For 10 films that contain zinc, I calculated the band gap, mean nearest-neighbour distance and surface energy with PBE in the unnamed plane-wave code, and the results are in the table below.

\begin{tabular}{lrrrrr}
\hline
crystal & crystal structure & film & band gap (eV) & mean nearest-neighbour distance (Å) & surface energy (J/m²) \\
\hline
Mg2ZnCdO4(010) & Cm & 5.1 Å & 1.8 & 1.954 & 1.002 \\
Mg3ZnO4(11-20) & R-3m & 6.0 Å & 1.4 & 2.006 & 1.845 \\
Mg3Zn2O5(001) & Immm & 22.7 Å & 1.3 & 2.104 & 1.470 \\
ZnHg2SeS2(11-20) & P3m1 & 8.3 Å & 1.0 & 2.447 & 0.117 \\
ZnNiSe2(11-20) & R-3m & 5.4 Å & 0.0 & 2.456 & 0.553 \\
Zn3Cd3TeSe3S2(10-10) & P31m & 18.9 Å & 1.3 & 2.463 & 0.245 \\
MnZnPd4(010) & P2\_1/m & 8.3 Å & 0.0 & 2.590 & 1.394 \\
ZnPd(101) & P4/mmm & 17.7 Å & 0.0 & 2.644 & 1.158 \\
ZnNiSn8(100) & C222 & 6.5 Å & 0.0 & 2.733 & 0.327 \\
Na2Zn(101) & I4/mcm & 6.7 Å & 0.0 & 2.915 & 0.290 \\
\hline
\end{tabular}

Where the mean nearest-neighbour distance is larger, the band gap tends to be smaller. Against this, Zn3Cd3TeSe3S2(10-10) has a larger mean nearest-neighbour distance than ZnHg2SeS2(11-20) (2.463 Å against 2.447 Å), while its band gap is larger: 1.3 eV against 1.0 eV. Take ZnNiSe2(11-20) and Zn3Cd3TeSe3S2(10-10). Their mean nearest-neighbour distance is almost equal (2.456 Å against 2.463 Å), while their band gap differs clearly (0.0 eV against 1.3 eV).